### Summary of computed volume per atom and density for crystals of four elements

Calculations with PBE, carried out in the unnamed plane-wave code, gave the volume per atom and density of 8 crystals of four elements shown in the table.

```
crystal     structure  volume per atom (Å³)  density (g/cm³)
AgSn2SeI3      P4/mmm                 45.34              4.2
Rb4SrCaSi2      P-4m2                 36.41              3.0
ZnCd3Se2S2     Pmn2_1                 26.19              5.0
MgBe2SeS2      P6/mmm                 24.40              2.1
ZnBe2Te2O       P-3m1                 20.77              4.7
ScTl2PtN3        P3m1                 15.93             10.3
CaYC2N2           P-1                 13.66              3.7
ZrAl3B3N       P4/mmm                 11.87              3.8
```

The density and the volume per atom did not show any consistent trend with respect to each other in this set. Density equals the mean atomic mass over the volume per atom. For masses in u and volumes in Å³, a factor of 1.6605 converts the result to g/cm³. Averaged over the 3 crystals that contain nitrogen, the volume per atom was 13.82 Å³, whereas the average over the rest was 30.62 Å³.

As is usual for PBE, the calculated volumes were expected to be a little too large and the densities a little too low.